The entries in the table are the effective electron mass and minimum direct gap of 16 crystals that contain lithium, computed with PBE+D3 in SIESTA 5.4.2. Not all of these crystals are necessarily possible to make, and calculations like these do not settle the matter. Some of them exist only on paper.

```
crystal        structure  electron mass (mₑ)  minimum direct gap (eV)
Li2Ag2TeSe          P4mm                0.08                      0.4
LiCdP       half-Heusler                0.08                      0.8
LiAuIBr             P3m1                0.24                      0.9
LiBiO3               R-3                0.31                      1.0
Li4AsH            I4_1/a                0.30                      1.3
LiInTe2            I-42d                0.20                      1.5
LiAuO             I4/mmm                0.59                      1.5
Li4PH             I4_1/a                0.33                      1.5
LiGaTe2            I-42d                0.23                      1.7
LiZnP       half-Heusler                0.28                      1.8
Li3P            P6_3/mmc                0.30                      2.2
LiNO3                R3m                2.06                      2.2
LiMgP       half-Heusler                0.32                      2.5
Cs2LiBiBr6         Fm-3m                0.49                      3.1
CsLiZnF4          P4/mmm                0.53                      5.0
LiAlO2              R-3m                0.51                      6.4
```

The minimum direct gap and the effective electron mass go roughly hand in hand: a larger minimum direct gap usually comes with a larger effective electron mass. An exception is found in LiGaTe2 and LiBiO3, where the crystal with the larger minimum direct gap, LiGaTe2 (1.7 eV against 1.0 eV), has the smaller effective electron mass, 0.23 mₑ against 0.31 mₑ. The largest minimum direct gap in the table belongs to LiAlO2 (6.4 eV), the smallest to Li2Ag2TeSe (0.4 eV).